Below are calculated formation energy and maximum atomic spin moment for 13 crystals that contain phosphorus. The values come from PBEsol calculations run in VASP. Mean atomic masses are taken from the chemical formula, not calculated.

| crystal | structure | mean atomic mass (u) | formation energy (eV/atom) | max. spin moment of an atom (μB) |
|---|---|---|---|---|
| LiMnPO4 | I-4 | 22 | -2.1506 | 4.426 |
| MnP2O6 | P-31m | 24 | -1.9975 | 4.534 |
| Mn2P2O7 | C2/m | 26 | -2.0373 | 4.510 |
| FePO3 | R3m | 27 | -1.4159 | 3.746 |
| VMn2PO7 | Cm | 28 | -2.0987 | 4.274 |
| Fe2PO5 | I4_1/amd | 28 | -1.7289 | 3.699 |
| MnFeP2 | Cc | 43 | -0.7389 | 1.205 |
| MnFeP | P-62m | 47 | -0.6289 | 2.780 |
| CaMnPBr | P4/mmm | 51 | -0.6331 | 4.253 |
| Cr6As5P | R32 | 60 | -0.1977 | 2.152 |
| BaMnAsP | I4/mmm | 75 | -0.7415 | 2.814 |
| MnCdPI | Cm | 81 | -0.0847 | 3.335 |
| Mn4Pb4As3P | Pmm2 | 109 | -0.0525 | 2.567 |

MnP2O6 marks the upper end of the maximum atomic spin moment range with 4.534 μB, and MnFeP2 the lower end with 1.205 μB. Crystals with a higher formation energy tend to have a smaller maximum atomic spin moment. MnCdPI has a higher formation energy than MnFeP2, -0.0847 eV/atom against -0.7389 eV/atom, but a larger maximum atomic spin moment, 3.335 μB against 1.205 μB. This runs against the trend. The 6 crystals that contain oxygen have a mean maximum atomic spin moment of 4.198 μB. For the others, the mean is 2.729 μB.